# Density, formation energy and maximum atomic spin moment of crystals of space group Pmmm

For 9 crystals of space group Pmmm, we calculated the density, formation energy and maximum atomic spin moment with PBEsol, using VASP. The results are collected in the table below. Keep in mind that the mean atomic mass comes from the formula alone, not from the calculations.

\begin{tabular}{lrrrr}
\hline
crystal & mean atomic mass (u) & density (g/cm³) & formation energy (eV/atom) & max. spin moment of an atom (μB) \\
\hline
SrCaTiRuO6 & 37.26 & 5.340 & -2.5806 & 0.1 \\
Al8Co3Pt5 & 85.50 & 10.725 & -0.8127 & 0.8 \\
Nb2VWO8 & 45.72 & 6.809 & -2.4173 & 1.7 \\
TaMnB4 & 46.52 & 9.233 & -0.4770 & 2.0 \\
NbMnB4 & 31.85 & 6.319 & -0.5066 & 2.0 \\
Fe2Ni5Pd & 63.95 & 9.472 & -0.0570 & 2.9 \\
Fe3Ni8Au & 69.50 & 10.297 & -0.0285 & 2.9 \\
Ba2FeSnO6 & 54.52 & 6.881 & -2.1333 & 3.2 \\
MnFeAu2 & 126.18 & 14.061 & 0.1224 & 3.7 \\
\hline
\end{tabular}

In most cases, the crystal with the higher formation energy also has the higher density. An example that does not fit is TaMnB4, whose formation energy (-0.4770 eV/atom) is higher than that of Al8Co3Pt5 (-0.8127 eV/atom), although its density (9.233 g/cm³) is lower than that of Al8Co3Pt5 (10.725 g/cm³).